### Calculated volume per atom and band gap of crystals of two elements

For 10 crystals of two elements, the table gives volume per atom and band gap as calculated with r2SCAN+rVV10 in the unnamed plane-wave code. Unlike the other columns, the mean atomic mass comes from the formula alone.

```
crystal               volume per atom (Å³)  mean atomic mass (u)  band gap (eV)
BN (R3m)                              8.80                    12            4.6
CaO (CsCl type)                      12.10                    28            3.2
Ta2N (P-3m1)                         13.26                   125            0.0
Ti3Al (Fm-3m)                        16.47                    43            0.0
MoS2 (3R-MoS2 type)                  18.03                    53            1.0
AlP (zinc blende)                    20.45                    29            1.9
CdS (P6_3mc)                         25.04                    72            1.6
TiTe2 (CdI2 type)                    27.29                   101            0.0
Bi2Se3 (tetradymite)                 29.02                   131            0.6
Sb2Te3 (tetradymite)                 32.82                   125            0.3
```

A larger volume per atom tends to go with a higher mean atomic mass. One exception is AlP. Its volume per atom is larger than that of Ta2N, 20.45 Å³ against 13.26 Å³, but its mean atomic mass is lower, 29 u against 125 u. The volume per atom is largest for Sb2Te3 and smallest for BN, at 32.82 Å³ and 8.80 Å³.